Mean nearest-neighbour distance and work function across films with (100) faces

The table below lists the mean nearest-neighbour distance and work function of 9 films with (100) faces, all calculated with PBEsol in GPAW.

\begin{tabular}{lrrrr}
\hline
crystal & crystal structure & film & mean nearest-neighbour distance (Å) & work function (eV) \\
\hline
HfTa3Nb2(100) & – & 10 Å, Hf at the surface & 2.7779 & 3.69 \\
Ni2CuSn(100) & Ama2 & 6.4 Å & 2.5383 & 4.76 \\
TaAsP(100) & C2/m & 8.0 Å & 2.5025 & 4.99 \\
CaCoAgAs2(100) & I-4m2 & 6.2 Å & 2.4957 & 4.12 \\
Ba2Ni5Ge4(100) & C2/m & 5.4 Å & 2.4577 & 3.13 \\
Pt2SiGe(100) & Pmn2\_1 & 7.3 Å & 2.4082 & 4.90 \\
CuSe2(100) & Pnnm & 15.0 Å & 2.3908 & 5.04 \\
CoRuSi2(100) & P2\_1 & 4.6 Å & 2.3169 & 4.68 \\
CaGeBP(100) & P4/nmm & 6.0 Å & 2.2118 & 4.10 \\
\hline
\end{tabular}

We could not find any clear connection between the mean nearest-neighbour distance and the work function in these crystals. Looking at the work function, the values span from 3.13 eV for Ba2Ni5Ge4(100) to 5.04 eV for CuSe2(100).